## Calculated effective hole mass, formation energy and mean nearest-neighbour distance: crystals that contain silicon

The effective hole mass, formation energy and mean nearest-neighbour distance in the following table are calculated values. They were obtained with r2SCAN in VASP for 19 crystals that contain silicon.

<table>
<tr><th>crystal</th><th>structure</th><th>hole mass (mₑ)</th><th>formation energy (eV/atom)</th><th>mean nearest-neighbour distance (Å)</th></tr>
<tr><td>SiGeO4</td><td>P2_1</td><td>2.7</td><td>-2.386</td><td>1.63</td></tr>
<tr><td>Zr2HfSiO8</td><td>Pmmm</td><td>2.6</td><td>-3.380</td><td>1.97</td></tr>
<tr><td>HfTi2SiO8</td><td>C2/m</td><td>2.3</td><td>-3.317</td><td>1.86</td></tr>
<tr><td>HfTiSi2O8</td><td>Pmmm</td><td>2.0</td><td>-3.065</td><td>1.85</td></tr>
<tr><td>HfSiO4</td><td>P2_1/c</td><td>2.0</td><td>-3.268</td><td>1.82</td></tr>
<tr><td>Si3CO8</td><td>P3</td><td>1.7</td><td>-2.452</td><td>1.51</td></tr>
<tr><td>SiSn3O8</td><td>P2/m</td><td>1.6</td><td>-2.055</td><td>1.94</td></tr>
<tr><td>SnSiO4</td><td>Pmn2_1</td><td>1.6</td><td>-2.256</td><td>1.86</td></tr>
<tr><td>Si2SnPbO8</td><td>Imm2</td><td>1.5</td><td>-1.996</td><td>1.81</td></tr>
<tr><td>Zn4Si3GeN8</td><td>P-4</td><td>1.3</td><td>-0.837</td><td>1.83</td></tr>
<tr><td>Ca3SiS</td><td>Imma</td><td>0.8</td><td>-1.145</td><td>2.78</td></tr>
<tr><td>Si7PbC8</td><td>F-43m</td><td>0.8</td><td>-0.028</td><td>1.91</td></tr>
<tr><td>Si7SnC8</td><td>F-43m</td><td>0.6</td><td>-0.154</td><td>1.90</td></tr>
<tr><td>ZrSiC2</td><td>Pm</td><td>0.6</td><td>-0.247</td><td>1.97</td></tr>
<tr><td>Si3As3N</td><td>P6_3/m</td><td>0.3</td><td>-0.082</td><td>2.01</td></tr>
<tr><td>Si9Sn</td><td>I-4</td><td>0.2</td><td>0.045</td><td>2.38</td></tr>
<tr><td>Si10GeSn</td><td>Cm</td><td>0.2</td><td>0.067</td><td>2.37</td></tr>
<tr><td>CuSiBiS</td><td>R3m</td><td>0.2</td><td>-0.093</td><td>2.32</td></tr>
<tr><td>Ca3SiTe</td><td>P-6m2</td><td>0.2</td><td>-0.901</td><td>3.11</td></tr>
</table>

If you split the table into the 9 crystals that contain oxygen and the rest, the mean effective hole mass is 2.0 mₑ for the first group and 0.5 mₑ for the second. On the whole, the formation energy falls as the effective hole mass rises: where the effective hole mass is larger, the formation energy is mostly lower. One exception is Si7PbC8, whose effective hole mass of 0.8 mₑ is larger than the 0.2 mₑ of Ca3SiTe, whilst its formation energy, -0.028 eV/atom, is higher than -0.901 eV/atom.